## Calculated maximum atomic spin moment and outward shift of the neighbours for point defects in crystals that contain nitrogen

Below are the maximum atomic spin moment and outward shift of the neighbours of 9 point defects in crystals that contain nitrogen, all calculated with PBE in Quantum ESPRESSO 7.5.

\begin{tabular}{lrrrr}
\hline
crystal & crystal structure & defect & max. spin moment of an atom (μB) & mean outward shift of neighbours (Å) \\
\hline
GaInN2 & Pmc2\_1 & Ga vacancy, cell of 31 atoms & 0.5 & 0.273 \\
GaN & wurtzite & Ga vacancy, cell of 35 atoms & 0.5 & 0.198 \\
Al2InN3 & Cm & Al vacancy (site 2 of 4), cell of 35 atoms & 0.5 & 0.257 \\
GaAlN2 & P3m1 & Ga vacancy, cell of 35 atoms & 0.5 & 0.165 \\
CdSiN2 & R3m & Cd vacancy, cell of 27 atoms & 0.3 & -0.106 \\
ScAl5N6 & R3 & N vacancy (site 2 of 4), cell of 23 atoms & 0.2 & -0.033 \\
LiPN2 & I-42d & N vacancy, cell of 31 atoms & 0.1 & -0.004 \\
BN & – & N vacancy, sheet, cell of 31 atoms & 0.0 & -0.102 \\
Si3Ge3N8 & P-6 & N vacancy (next to 3 Si), cell of 27 atoms & 0.0 & -0.070 \\
\hline
\end{tabular}

In terms of outward shift of the neighbours, the range runs from -0.106 Å for the Cd vacancy in CdSiN2 up to 0.273 Å for the Ga vacancy in GaInN2. Broadly speaking, a crystal with a larger maximum atomic spin moment also has a larger outward shift of the neighbours, but the pattern is not strict. Against this, the Cd vacancy in CdSiN2 has a larger maximum atomic spin moment than the N vacancy in LiPN2 (0.3 μB against 0.1 μB), while its outward shift of the neighbours is smaller: -0.106 Å against -0.004 Å. On average, the outward shift of the neighbours is 0.212 Å for the 3 crystals that contain gallium and -0.010 Å for the others.